# Exercise: maximum atomic spin moment and maximum gap near the Fermi level for a set of point defects in crystals that contain rubidium

The table below lists the maximum atomic spin moment and maximum gap near the Fermi level of 9 point defects in crystals that contain rubidium, all calculated with PBE in VASP. It should be borne in mind that the atomic positions and cell shapes come from a prior relaxation with PBEsol.

\begin{tabular}{lrrrr}
\hline
crystal & crystal structure & defect & max. spin moment of an atom (μB) & max. gap near the Fermi level (eV) \\
\hline
RbMgF3 & P6\_3/mmc & Rb vacancy (site 1 of 2), cell of 29 atoms & 0.2 & 7.096 \\
RbBF4 & Cmcm & F vacancy (site 2 of 2), cell of 35 atoms & 0.3 & 5.110 \\
Rb2IBr & P4/mmm & Se-doped, cell of 32 atoms & 0.5 & 3.397 \\
Cs3RbI2Br2 & R-3m & Br vacancy, cell of 31 atoms & 0.0 & 3.235 \\
Rb3As5O9 & P31m & Rb vacancy, cell of 33 atoms & 0.1 & 3.157 \\
RbH & rock salt & Rb vacancy, cell of 31 atoms & 0.0 & 2.953 \\
Rb2ICl & P4/mmm & Te-doped, cell of 32 atoms & 0.4 & 2.618 \\
RbKTiCl6 & F-43m & Sb-doped, cell of 36 atoms & 0.2 & 1.363 \\
Rb2GeS3 & C2/m & 16.7\% Br & 0.2 & 1.023 \\
\hline
\end{tabular}

Knowing the maximum gap near the Fermi level of a crystal in this table tells us little about its maximum atomic spin moment.